Gap between filled and empty levels and maximum shift of a host atom of point defects in crystals that contain fluorine

Take 18 point defects in crystals that contain fluorine. Their gap between filled and empty levels and maximum shift of a host atom, as listed below, were obtained from PBEsol calculations in VASP.

| crystal | crystal structure | defect | gap between filled and empty levels (eV) | max. shift of a host atom (Å) |
|---|---|---|---|---|
| GdOF | R-3m | Gd interstitial, cell of 25 atoms | 0.000 | 0.160 |
| ZrVF6 | Fm-3m | Zr-on-V antisite, cell of 32 atoms | 0.000 | 0.076 |
| TiNF | I4_1md | F interstitial, cell of 31 atoms | 0.000 | 1.272 |
| KMgF3 | cubic perovskite | Li interstitial, cell of 41 atoms | 0.000 | 0.366 |
| NaBiF6 | Fm-3m | Bi interstitial, cell of 33 atoms | 0.000 | 0.492 |
| NaAuF4 | I4/mcm | F interstitial, cell of 25 atoms | 0.000 | 0.259 |
| TlAgGeF6 | F-43m | Ge-on-Ag antisite, cell of 36 atoms | 0.000 | 0.122 |
| Y3SiF5 | P-62m | F vacancy (3-fold site), cell of 26 atoms | 0.000 | 0.042 |
| K2NiF4 | I4/mmm | K interstitial, cell of 29 atoms | 0.000 | 0.435 |
| AlF3 | ReO3 type | F interstitial, cell of 33 atoms | 0.000 | 0.031 |
| LaMg2Te3F | P-6m2 | La vacancy, +1.6% biaxial strain in the (0001) plane, cell of 27 atoms | 0.000 | 0.339 |
| MgFeF4 | Cmmm | Fe vacancy, cell of 23 atoms | 0.000 | 0.201 |
| ZrHfN2F2 | P-4m2 | F vacancy, cell of 23 atoms | 0.283 | 0.065 |
| VF2 | rutile | H interstitial, +0.5% biaxial strain in the (001) plane, cell of 25 atoms | 0.459 | 0.359 |
| RhF3 | R-3c | O interstitial, cell of 33 atoms | 0.781 | 1.115 |
| CaF2 | fluorite | F vacancy, cell of 47 atoms | 0.879 | 0.030 |
| CdSnF6 | R-3 | Sn vacancy, +1.2% biaxial strain in the (0001) plane, cell of 31 atoms | 1.005 | 2.036 |
| CaPbF4 | R-3m | Pb vacancy, −1% biaxial strain in the (0001) plane, cell of 23 atoms | 1.175 | 0.341 |

In the table, the Sn vacancy in CdSnF6 has the largest maximum shift of a host atom. That value is 2.036 Å. At the other end sits the F vacancy in CaF2, with 0.030 Å. The maximum shift of a host atom and the gap between filled and empty levels do not track each other here. Knowing one tells you little about the other. Take the La vacancy in LaMg2Te3F and the Pb vacancy in CaPbF4. The maximum shift of a host atom barely differs, 0.339 Å versus 0.341 Å. The gap between filled and empty levels does differ, 0.000 eV versus 1.175 eV.